The formation energy and net spin moment per atom tabulated here were calculated for 9 crystals that contain tin. The calculations used PBE+U and were run in VASP 6.6.1.

| crystal | formation energy (eV/atom) | net moment per atom (μB) |
|---|---|---|
| EuCu5Sn (P6_3/mmc) | -0.164 | 0.000 |
| LiFeSnO4 (Imma) | -2.020 | 0.000 |
| Mn3SnSeO8 (Fdd2) | -1.536 | 0.000 |
| CoSn2P2O10 (P2_1/c) | -2.295 | 0.200 |
| NaFeSn2F11 (C2/m) | -2.809 | 0.267 |
| Sr2EuAu8Sn3 (Pnnm) | -0.562 | 0.504 |
| GdCu9Sn4 (I4/mcm) | -0.122 | 0.515 |
| Mn3SnP4O16 (Pm) | -2.459 | 0.542 |
| Mn6SnO8 (Immm) | -1.723 | 1.204 |

Of the crystals listed, GdCu9Sn4 has the highest formation energy, at -0.122 eV/atom, and NaFeSn2F11 the lowest formation energy, at -2.809 eV/atom. No clear relationship between the formation energy and the net spin moment per atom emerges from this table. If the table is divided according to whether the crystals contain oxygen, the 5 that do have a mean formation energy of -2.007 eV/atom and the rest -0.914 eV/atom.